Effective electron mass, effective hole mass and static permittivity of crystals of three elements

The following table gives effective electron mass, effective hole mass and static permittivity for 8 crystals of three elements, as calculated by VASP 6.6.1 at the PBEsol level.

| crystal | electron mass (mₑ) | hole mass (mₑ) | static relative permittivity |
|---|---|---|---|
| MgZnO2 (P-4m2) | 0.26 | 0.8 | 7.46 |
| Cs5RbO6 (Imm2) | 0.57 | 1.7 | 7.46 |
| GeSiC2 (R3m) | 0.31 | 0.4 | 10.70 |
| NaYbSe2 (R-3m) | 0.46 | 0.4 | 14.02 |
| CsPbF3 (R3c) | 0.82 | 0.5 | 15.50 |
| LuAlO3 (P6_3/mmc) | 0.36 | 1.2 | 15.56 |
| Sr3SbCl3 (Pm-3m) | 0.40 | 0.3 | 15.85 |
| Si3SnO8 (Immm) | 0.36 | 1.3 | 26.62 |

For CsPbF3 and LuAlO3, static permittivity is nearly the same, 15.50 and 15.56. Effective hole mass, at 0.5 mₑ and 1.2 mₑ, is clearly different. Across the listed crystals, static permittivity and effective hole mass vary without a clear connection.